**Formation energy and maximum atomic spin moment of crystals that contain zirconium**

For 7 crystals that contain zirconium, the formation energy and maximum atomic spin moment were calculated with PBE in SIESTA 5.4.2 and are given in the table. The mean atomic mass is given by the composition and needs no calculation.

```
crystal             formation energy (eV/atom)  mean atomic mass (u)  max. spin moment of an atom (μB)
ZrV2N3 (C2/m)                           -1.406                 39.19                               0.0
ZrCo3Si4 (Pmm2)                         -0.367                 47.55                               0.3
Zr2VRu3Si3 (Amm2)                       -0.791                 68.98                               1.0
Sr2ZrRuO6 (P4/mbm)                      -2.626                 46.35                               1.3
Zr2VZn3 (R-3m)                          -0.209                 71.59                               1.5
ZrVF6 (Fm-3m)                           -3.487                 32.02                               2.6
ZrFe2WO8 (Amm2)                         -1.960                 42.90                               4.0
```

The formation energy ranges from -3.487 eV/atom for ZrVF6 to -0.209 eV/atom for Zr2VZn3. A higher formation energy mostly goes with a higher mean atomic mass in this table. ZrV2N3 has a higher formation energy than Sr2ZrRuO6, -1.406 eV/atom against -2.626 eV/atom. Its mean atomic mass is nevertheless lower, 39.19 u against 46.35 u.